# Results for point defects in crystals that contain sulfur: change in volume per atom and distance to the site's neighbours

Below are change in volume per atom and distance to the site's neighbours for 10 point defects in crystals that contain sulfur, as obtained from calculations with LDA in CP2K.

```
crystal   crystal structure                      defect  change in volume (%)  mean distance to neighbours (Å)
Pb2SeS               P4/mmm                      25% As                -0.621                            2.931
Bi2Te2S                R-3m                      25% Si                -2.073                            2.918
ZnIn2S4                 R3m                      25% Sb                 5.488                            2.843
MoS2               P6_3/mmc                       25% I                11.341                            2.833
Sn2S3                  Pnma                    12.5% Bi                 2.194                            2.740
ZrTiS4                P-3m1  Bi-doped, cell of 24 atoms                 4.995                            2.651
ZnS             zinc blende                    12.5% Br                 4.725                            2.630
Y2CdS4               spinel  In-doped, cell of 28 atoms                 0.081                            2.530
Zn8Se3S5               P3m1                    12.5% Cu                -1.506                            2.318
Mo2Se3S                P3m1   N-doped, cell of 24 atoms                -1.164                            1.988
```

Pb2SeS with 25% As has the largest distance to the site's neighbours, at 2.931 Å. N-doped Mo2Se3S has the smallest, at 1.988 Å. No clear relation between distance to the site's neighbours and change in volume per atom is seen in this table. ZnIn2S4 with 25% Sb and MoS2 with 25% I are nearly matched in distance to the site's neighbours, at 2.843 Å and 2.833 Å. Their change in volume per atom values, 5.488 % and 11.341 %, are not.